Below are calculated gap between filled and empty levels and maximum atomic spin moment for 7 point defects in crystals that contain hafnium. Method: HSE06, program: VASP. The geometries used here were relaxed with PBE+D3(BJ) first.

```
crystal	crystal structure	defect	gap between filled and empty levels (eV)	max. spin moment of an atom (μB)
ZrHfS4	P-3m1	Nb-doped, cell of 54 atoms	0.7	0.589
ZrHfSnSe6	P3m1	As-doped, cell of 36 atoms	0.0	0.244
HfSnSe3S	P3m1	As-doped, cell of 24 atoms	0.0	0.203
HfAsI	P3m1	Hf interstitial, −1% biaxial strain in the (0001) plane, cell of 28 atoms	0.3	0.174
HfBrN	Pmmn	Br vacancy, cell of 23 atoms	0.8	0.166
HfGeTe4	Cmc2_1	Ge interstitial, cell of 37 atoms	0.3	0.160
HfS2	CdI2 type	Lu-doped, +3% biaxial strain in the (0001) plane, cell of 27 atoms	0.0	0.054
```

The maximum atomic spin moment runs from 0.054 μB for Lu-doped HfS2 up to 0.589 μB for Nb-doped ZrHfS4. Within this table, knowing the maximum atomic spin moment doesn't help much in guessing the gap between filled and empty levels.